## Calculated change in volume per atom and distance to the site's neighbours for point defects in crystals that contain nickel

Using UPET with PET-OMAD-S, the change in volume per atom and distance to the site's neighbours were calculated for 15 point defects in crystals that contain nickel. The table shows the results.

| crystal | crystal structure | defect | change in volume (%) | mean distance to neighbours (Å) |
|---|---|---|---|---|
| Ni4CuAuSn2 | R-3m | Cd-doped, cell of 32 atoms | -0.148 | 2.78 |
| NbAl2Ni | I-4m2 | 11.1% Ta | -0.025 | 2.72 |
| Al3Ni2Pt | Cmmm | 16.7% Ga | 0.218 | 2.72 |
| AlNiCu | P3m1 | 25% Cd | 6.245 | 2.70 |
| NiIr11 | P-6m2 | 2.27% Cu | -0.316 | 2.69 |
| Al2NiRu | P4/mmm | 25% Fe | -0.415 | 2.69 |
| Ni2PtIrSi4 | Pm | 25% Pd, −1% biaxial strain in the (100) plane | 1.764 | 2.63 |
| NiPdSi2 | P2_1/m | Pt-doped, cell of 32 atoms | 0.141 | 2.61 |
| AlNi | CsCl type | Pb-doped, cell of 32 atoms | 2.919 | 2.61 |
| NiPd2IrGe2 | P4/nmm | 12.5% In | 2.623 | 2.60 |
| TaNi2 | I4/mmm | 20% Ti | -1.052 | 2.56 |
| Ni3Ge | Cu3Au type | 12.5% Ga | 0.022 | 2.50 |
| Ni7Si4 | P-6m2 | 25% Ga | 2.370 | 2.47 |
| Ni4Si3Ge | Pm | As-doped, cell of 32 atoms | 0.211 | 2.47 |
| Al4CoNi3 | R-3m | Mn-doped, cell of 32 atoms | 0.274 | 2.47 |

At the top of the range of change in volume per atom is AlNiCu with 25% Cd with 6.245 %. At the bottom is TaNi2 with 20% Ti with -1.052 %. In this table, no clear link between the change in volume per atom and the distance to the site's neighbours can be seen.